Band gap, mean nearest-neighbour distance and density of crystals that contain barium from calculation

Calculations with PBE in the unnamed plane-wave code provided the band gap, mean nearest-neighbour distance and density of the 11 crystals that contain barium listed here. The column with the mean atomic mass follows from the formula alone.

| crystal | mean atomic mass (u) | band gap (eV) | mean nearest-neighbour distance (Å) | density (g/cm³) |
|---|---|---|---|---|
| Ba2CoH6O6 (P2_1/c) | 29.04 | 0.71 | 1.28 | 4.4 |
| BaSrTi2O6 (Pm) | 41.67 | 2.31 | 2.05 | 5.4 |
| Ba2YCu4O8 (Cmmm) | 49.72 | 0.00 | 2.06 | 6.0 |
| BaTiO3 (Amm2) | 46.64 | 2.39 | 2.06 | 5.8 |
| Ba2ZrTiO6 (Pmm2) | 50.97 | 2.38 | 2.15 | 5.9 |
| BaCaNb2O6 (P4/mmm) | 45.92 | 0.00 | 2.20 | 5.7 |
| Ba2ZrSnO6 (Fm-3m) | 58.06 | 3.80 | 2.27 | 6.5 |
| BaCaCl2F2 (Imma) | 47.72 | 5.55 | 2.66 | 3.7 |
| BaSr3Si8 (R32) | 52.07 | 0.00 | 2.70 | 3.6 |
| Ba2N (R-3m) | 96.22 | 0.00 | 2.76 | 4.5 |
| BaClF (P4/nmm) | 63.93 | 5.44 | 2.86 | 4.4 |

The largest mean nearest-neighbour distance belongs to BaClF (2.86 Å). The smallest belongs to Ba2CoH6O6 (1.28 Å). Crystals with a larger mean nearest-neighbour distance mostly have a higher mean atomic mass as well. BaCaNb2O6 does not follow this tendency: its mean nearest-neighbour distance is larger than that of Ba2YCu4O8 (2.20 Å compared with 2.06 Å), yet its mean atomic mass is lower (45.92 u compared with 49.72 u). The same holds for BaCaCl2F2 relative to Ba2ZrTiO6: the mean nearest-neighbour distance is larger for BaCaCl2F2 (2.66 Å vs. 2.15 Å), whereas the mean atomic mass is lower (47.72 u vs. 50.97 u). Band gaps calculated with PBE are usually smaller than measured ones.